Below you'll find maximum gap near the Fermi level and distance to the site's neighbours for 10 point defects in crystals that contain sulfur. These are calculated values (r2SCAN, run in the unnamed code).

| crystal | crystal structure | defect | max. gap near the Fermi level (eV) | mean distance to neighbours (Å) |
|---|---|---|---|---|
| BeS | zinc blende | 6.25% As | 2.86 | 2.201 |
| FePS | P2_1/c | 6.25% Si | 0.62 | 2.310 |
| Cu2ZnSnS4 | I-4 | Hf-doped, cell of 40 atoms | 0.39 | 2.407 |
| SiS2 | – | 6.25% Ga, sheet | 1.59 | 2.419 |
| WMoSe2S2 | – | P-doped, sheet, cell of 36 atoms | 1.51 | 2.430 |
| CdZnS2 | R3m | Ga-doped, cell of 32 atoms | 1.41 | 2.434 |
| MgCdSeS | Pmm2 | P-doped, cell of 32 atoms | 1.31 | 2.540 |
| BaLaAlS4 | P2_1/m | Sc-doped, cell of 28 atoms | 2.17 | 2.698 |
| SnS | Pnma | Ge-doped, cell of 32 atoms | 0.53 | 2.764 |
| GeS | – | 6.25% Sb, sheet | 1.37 | 2.765 |

Of all the crystals listed, BeS with 6.25% As has the largest maximum gap near the Fermi level and Hf-doped Cu2ZnSnS4 the smallest maximum gap near the Fermi level: 2.86 eV and 0.39 eV, respectively. The maximum gap near the Fermi level and the distance to the site's neighbours don't appear to be related in any obvious way here.